Calculated band gap and formation energy for crystals of space group Fmmm

Using PBE in GPAW 26.7.0, we calculated the band gap and formation energy of 10 crystals of space group Fmmm, which the table below summarizes.

```
crystal    band gap (eV)  formation energy (eV/atom)
HfSiO4              4.25                      -2.900
CsSnPbF5            3.32                      -2.380
CsSnPbCl5           3.12                      -1.387
CsSnPbBr5           2.54                      -1.212
CsSnPbI5            1.74                      -0.953
In2H2Cl3F           0.00                      -0.787
MnCoB               0.00                      -0.306
FeCoB               0.00                      -0.272
AlCuIr              0.00                      -0.066
CoPdB               0.00                       0.011
```

Along the series CsSnPbF5 3.32 eV, CsSnPbCl5 3.12 eV, CsSnPbBr5 2.54 eV, CsSnPbI5 1.74 eV, each step down the group lowers the band gap. Crystals with a larger band gap tend to have a lower formation energy. Crystals that contain boron, 3 in number, have a mean band gap of 0.00 eV, whereas the others have one of 2.14 eV.